Calculated change in volume per atom, density of states near the Fermi level and distance to the site's neighbours for point defects in crystals that contain lanthanum

For 7 point defects in crystals that contain lanthanum, the change in volume per atom, density of states near the Fermi level and distance to the site's neighbours were calculated with r2SCAN in the unnamed code, and the results are collected below.

```
crystal    crystal structure                                             defect  change in volume (%)  DOS within 0.4 eV of the Fermi level (states/eV per atom)  mean distance to neighbours (Å)
La2Al2I             P6_3/mmc                                            12.5% S                -1.638                                                       0.41                            3.199
La5Pb3              P6_3/mcm                         Al-doped, cell of 32 atoms                -0.405                                                       0.89                            3.568
La                       hcp  6.25% Y, +0.8% biaxial strain in the (0001) plane                -0.002                                                       1.69                            3.720
La3Pd3As4              I-43d                                           8.33% Zn                 0.092                                                       0.68                            2.804
LaPd2Sb2              P4/nmm                                             25% Pb                 1.160                                                       0.43                            2.756
LaNi2            cubic Laves                         Zn-doped, cell of 24 atoms                 1.522                                                       0.67                            2.586
LaSi2               I4_1/amd                         In-doped, cell of 30 atoms                 1.757                                                       0.44                            2.566
```

Crystals with a larger distance to the site's neighbours tend to have a smaller change in volume per atom. Not every pair fits, however. Compared with La2Al2I with 12.5% S, La with 6.25% Y has the larger distance to the site's neighbours, 3.720 Å against 3.199 Å, and still its change in volume per atom of -0.002 % is larger than the -1.638 % of La2Al2I with 12.5% S.